A table of density of states near the Fermi level and net spin moment per atom for films that contain cobalt

We begin with a table of 11 films that contain cobalt. It shows the density of states near the Fermi level and net spin moment per atom of each crystal, calculated in VASP 6.6.1 with PBE. These calculations start from crystal structures that had been relaxed with PBEsol.

| crystal | crystal structure | film | DOS within 0.2 eV of the Fermi level (states/eV per atom) | net moment per atom (μB) |
|---|---|---|---|---|
| CoRuSi2(100) | P2_1 | 9.1 Å | 0.5 | 0.00 |
| Mn2CoAu(110) | P4/mmm | 8.4 Å | 0.6 | 2.26 |
| Fe2Co5(100) | C2/m | 12.2 Å | 0.9 | 1.91 |
| CoCu(001) | P2/m | 22.3 Å | 0.9 | 0.80 |
| Co3Ge2(11-20) | P-6m2 | 7.7 Å | 1.0 | 0.46 |
| CoSn(10-10) | P6/mmm | 6.0 Å | 1.0 | 0.20 |
| AlCo2Ir(010) | Immm | 8.2 Å | 1.1 | 0.83 |
| CoCu2(100) | C2/m | 6.1 Å | 1.1 | 0.50 |
| Co3Mo(111) | Cu3Au type | 4.1 Å | 1.3 | 0.50 |
| CoAu3Pd(100) | – | 8 Å, Co at the surface | 1.3 | 0.39 |
| FeCoNi(010) | Imm2 | 3.5 Å | 1.5 | 1.79 |

The net spin moment per atom ranges from 0.00 μB for CoRuSi2(100) to 2.26 μB for Mn2CoAu(110). Knowing the density of states near the Fermi level of a crystal in this table does not allow a reliable guess at its net spin moment per atom.